Table of phonon-limited resistivity at 300 K, electron mean free path at 300 K and volume per atom for crystals of space group Fm-3m

The table lists the phonon-limited resistivity at 300 K, electron mean free path at 300 K and volume per atom of 13 crystals of space group Fm-3m, calculated with r2SCAN in the unnamed plane-wave code.

| crystal | resistivity from phonons at 300 K (μΩ cm) | electron mean free path at 300 K (nm) | volume per atom (Å³) |
|---|---|---|---|
| LaMg3 | 19.9 | 9 | 26.371 |
| AlPt7 | 18.1 | 4 | 15.049 |
| AlRh7 | 8.1 | 7 | 13.655 |
| Nb3Ru | 9.6 | 11 | 16.633 |
| Au7Sn | 18.4 | 9 | 18.184 |
| SrMg3 | 23.4 | 8 | 28.353 |
| InPd6Sn | 22.3 | 8 | 15.996 |
| AlCu7 | 3.5 | 25 | 11.781 |
| GaCu7 | 3.7 | 24 | 11.801 |
| TaNb3 | 18.2 | 3 | 18.021 |
| In2Ni6C | 18.6 | 6 | 11.809 |
| K2ZrRuO6 | 16.0 | 10 | 12.776 |
| Al7Pt | 10.3 | 9 | 15.315 |

- The volume per atom is largest for SrMg3 (28.353 Å³) and smallest for AlCu7 (11.781 Å³).
- The volume per atom and the phonon-limited resistivity at 300 K tend to rise together: a larger volume per atom usually goes with a higher phonon-limited resistivity at 300 K.
- The tendency does not hold for Nb3Ru and In2Ni6C. Although the volume per atom of Nb3Ru, 16.633 Å³, is larger than that of In2Ni6C, 11.809 Å³, its phonon-limited resistivity at 300 K of 9.6 μΩ cm is lower than the 18.6 μΩ cm of In2Ni6C.
- AlCu7 and In2Ni6C show that a similar volume per atom need not mean a similar phonon-limited resistivity at 300 K. The volumes per atom are 11.781 Å³ and 11.809 Å³, the phonon-limited resistivities at 300 K 3.5 μΩ cm and 18.6 μΩ cm.